**Single layers: mean nearest-neighbour distance and work function**

In SIESTA, with PBE, the mean nearest-neighbour distance and work function were calculated for 12 single layers, and the table reports the results.

```
crystal,mean nearest-neighbour distance (Å),work function (eV)
GaSb,2.8071,4.4
Ta2NbSnTe4Se4,2.7246,4.9
NbWTe4,2.7826,4.9
NbTe2,2.8414,5.0
HfTiTe2Se2,2.7014,5.1
GeSn2Te6,2.9400,5.1
Ta2NiS5,2.3600,5.4
Nb3SnS8,2.5064,5.5
V2NiS5,2.2811,5.6
TaSn2SeS5,2.5105,5.8
Ta2SeS3,2.5034,5.8
FeRhO4,1.9148,7.2
```

In general, a larger work function goes with a smaller mean nearest-neighbour distance in this table. The tendency does not hold for GeSn2Te6 and Ta2NbSnTe4Se4. Of the two, GeSn2Te6 has the larger work function (5.1 eV against 4.9 eV), while its mean nearest-neighbour distance is larger: 2.9400 Å against 2.7246 Å. The largest mean nearest-neighbour distance in the table belongs to GeSn2Te6 (2.9400 Å), the smallest to FeRhO4 (1.9148 Å).